### Computed maximum shift of a host atom, density of states near the Fermi level and outward shift of the neighbours of point defects in crystals that contain nitrogen

The table lists the maximum shift of a host atom, density of states near the Fermi level and outward shift of the neighbours of 8 point defects in crystals that contain nitrogen, which we calculate with PBE in VASP 6.6.1.

```
crystal     crystal structure                                              defect  max. shift of a host atom (Å)  DOS within 0.4 eV of the Fermi level (states/eV per atom)  mean outward shift of neighbours (Å)
Nb2WCN2                  P3m1  N vacancy (next to 3 Nb and 3 W), cell of 23 atoms                          0.019                                                       0.39                                  0.01
Ti4Cr2CN                P-3m1                         C vacancy, cell of 31 atoms                          0.075                                                       0.86                                  0.07
TiNb2CN2                P-3m1                        Ti vacancy, cell of 23 atoms                          0.095                                                       0.34                                  0.08
ZrHfCN                    R3m                         C vacancy, cell of 27 atoms                          0.101                                                       0.27                                  0.09
Zr2Hf3N5                 R-3m          Hf vacancy (site 1 of 2), cell of 29 atoms                          0.109                                                       0.26                                  0.10
Al2Ga2AsN3               P3m1                 Ga-on-As antisite, cell of 32 atoms                          0.145                                                       0.11                                 -0.04
Al2Ga4PN5                P3m1          Ga vacancy (site 2 of 4), cell of 35 atoms                          0.351                                                       0.17                                  0.16
AlGaAsN                  P3m1   As-on-Ga antisite (4-fold site), cell of 32 atoms                          0.825                                                       0.07                                  0.50
```

The density of states near the Fermi level spans from 0.07 states/eV per atom for the As-on-Ga antisite in AlGaAsN to 0.86 states/eV per atom for the C vacancy in Ti4Cr2CN. Sorting by maximum shift of a host atom, we find that the density of states near the Fermi level mostly falls as the maximum shift of a host atom rises. The C vacancy in Ti4Cr2CN departs from this tendency. Its maximum shift of a host atom is larger than that of the N vacancy in Nb2WCN2 (0.075 Å against 0.019 Å), but its density of states near the Fermi level is higher (0.86 states/eV per atom against 0.39 states/eV per atom). The mean density of states near the Fermi level is 0.47 states/eV per atom among the 4 crystals that contain carbon and 0.15 states/eV per atom among the others.